## Data on crystals of space group Fm-3m: Debye temperature, shear modulus and volume per atom

For 17 crystals of space group Fm-3m, the Debye temperature, shear modulus and volume per atom given here were obtained from PBEsol calculations carried out with the unnamed plane-wave code.

\begin{tabular}{lrrr}
\hline
crystal & elastic Debye temperature (K) & shear modulus (GPa) & volume per atom (Å³) \\
\hline
SrMgTi2O6 & 722.90 & 107 & 11.396 \\
KBaV2O6 & 703.98 & 126 & 11.304 \\
KLiTa2O6 & 602.36 & 120 & 12.396 \\
Sr2ScRuO6 & 573.17 & 89 & 12.509 \\
Ba2TiMoO6 & 568.72 & 108 & 12.702 \\
MnFe3 & 530.97 & 107 & 10.733 \\
FeNi6Pt & 457.25 & 106 & 11.194 \\
Mg2Sc6N & 450.70 & 42 & 20.577 \\
Sr2HfPbO6 & 419.93 & 72 & 14.403 \\
Ca6AuSiN2 & 386.85 & 41 & 21.552 \\
Y6Al2N & 358.61 & 46 & 23.749 \\
Cu7Au & 334.74 & 58 & 12.146 \\
InPd6Sn & 287.67 & 53 & 15.658 \\
AgPt7 & 273.23 & 82 & 15.140 \\
Ba2AlOsSe6 & 213.65 & 22 & 24.502 \\
Cs2GePbCl6 & 184.81 & 12 & 31.711 \\
BaCa3 & 176.56 & 9 & 43.935 \\
\hline
\end{tabular}

- In general, a higher shear modulus goes along with a smaller volume per atom in this set.
- KLiTa2O6 and FeNi6Pt go against this: KLiTa2O6 has the higher shear modulus of the two (120 GPa against 106 GPa), yet its volume per atom is larger (12.396 Å³ against 11.194 Å³).
- Averaged over the 6 entries that contain oxygen, the volume per atom is 12.452 Å³, compared with 20.991 Å³ for the rest.
- Of all the crystals in the table, BaCa3 shows the largest volume per atom (43.935 Å³) and MnFe3 the smallest (10.733 Å³).